## Calculated entropy at 298 K and density for crystals that contain silver

Each row is one of 15 crystals that contain silver, with its calculated entropy at 298 K and density. The method was PBEsol, and the program was VASP 6.6.1.

| crystal | entropy at 298 K (J/(K·mol of atoms)) | density (g/cm³) |
|---|---|---|
| K2AgP (Cmcm) | 41 | 3.289 |
| SrAgP (P6_3/mmc) | 38 | 5.560 |
| GaAgTe2 (I-42d) | 44 | 6.025 |
| SrAg2Si2 (I4/mmm) | 35 | 6.105 |
| MgAgSn (half-Heusler) | 39 | 6.235 |
| LiAg (CsCl type) | 34 | 6.342 |
| Ag4Br3Cl (Pm-3m) | 51 | 6.607 |
| Mg4AgPd3Sb4 (P-43m) | 36 | 6.667 |
| AlAg (P-3m1) | 36 | 6.864 |
| InAgO2 (R-3m) | 26 | 7.213 |
| CaAg3 (Cu3Au type) | 47 | 7.634 |
| TiAg (P4/nmm) | 34 | 7.800 |
| AgPd (P4/mmm) | 37 | 11.483 |
| AgPd3 (Cu3Au type) | 36 | 11.835 |
| AgPt (P-3m1) | 41 | 16.073 |

At the top for entropy at 298 K stands Ag4Br3Cl, with 51 J/(K·mol of atoms). At the bottom stands InAgO2, with 26 J/(K·mol of atoms). No clear link between entropy at 298 K and density appears here.